Here we collect electron affinity, ionisation energy and minimum direct gap of 7 single layers, each value calculated with PW91 using Quantum ESPRESSO 7.5. The structures come from an earlier relaxation with PBEsol, a different method from the one used here.

```json
[
  {"crystal": "GaSe", "electron affinity (eV)": 3.8, "ionisation energy (eV)": 5.883, "minimum direct gap (eV)": 2.20},
  {"crystal": "GaTe", "electron affinity (eV)": 3.8, "ionisation energy (eV)": 5.346, "minimum direct gap (eV)": 2.01},
  {"crystal": "GaS", "electron affinity (eV)": 3.8, "ionisation energy (eV)": 6.341, "minimum direct gap (eV)": 2.74},
  {"crystal": "HfSnS4", "electron affinity (eV)": 6.3, "ionisation energy (eV)": 6.559, "minimum direct gap (eV)": 1.01},
  {"crystal": "Bi3SbTe6", "electron affinity (eV)": 4.3, "ionisation energy (eV)": 5.223, "minimum direct gap (eV)": 1.17},
  {"crystal": "ZrBrN", "electron affinity (eV)": 4.6, "ionisation energy (eV)": 6.286, "minimum direct gap (eV)": 2.05},
  {"crystal": "ZrIN", "electron affinity (eV)": 4.4, "ionisation energy (eV)": 5.092, "minimum direct gap (eV)": 1.81}
]
```

The minimum direct gap spans from 1.01 eV for HfSnS4 to 2.74 eV for GaS. We see a general tendency for a larger minimum direct gap to go with a smaller electron affinity.

Compare ZrBrN with Bi3SbTe6: the minimum direct gap of ZrBrN is larger (2.05 eV against 1.17 eV), and still its electron affinity is larger, at 4.6 eV against 4.3 eV. Among these crystals, 3 contain gallium. Their minimum direct gap averages 2.32 eV, while the rest average 1.51 eV.